The 8 crystals that contain oxygen in the table below were treated with PBEsol in Quantum ESPRESSO 7.5, and their calculated electronic permittivity, birefringence and band gap are listed. Prior to these calculations, all structures were relaxed with PBE. The column for mean atomic mass requires no calculation, since it is fixed by the formula of each crystal. Measured band gaps are usually larger than those calculated with PBEsol.

```
crystal	mean atomic mass (u)	electronic relative permittivity	birefringence, extraordinary less ordinary index	band gap (eV)
HfO2 (I4_1/amd)	70	4.059	-0.02	4.48
PbTiO3 (P4mm)	61	6.233	-0.06	1.91
HfSiO4 (F-43m)	45	2.235	0.00	4.85
CaZrO3 (cubic perovskite)	36	4.698	0.00	3.24
NaNbO3 (R3m)	33	5.188	-0.11	2.39
TiO2 (I4_1/amd)	27	6.727	-0.11	2.07
ZnBeO2 (P3m1)	27	3.921	0.06	2.08
SiO2 (rutile)	20	3.511	0.05	5.02
```

In general, the birefringence tends to be lower where the electronic permittivity is higher. The comparison of ZnBeO2 with HfSiO4 runs counter to this trend. Although ZnBeO2 has the higher electronic permittivity of the two (3.921 against 2.235), its birefringence is higher (0.06 against 0.00).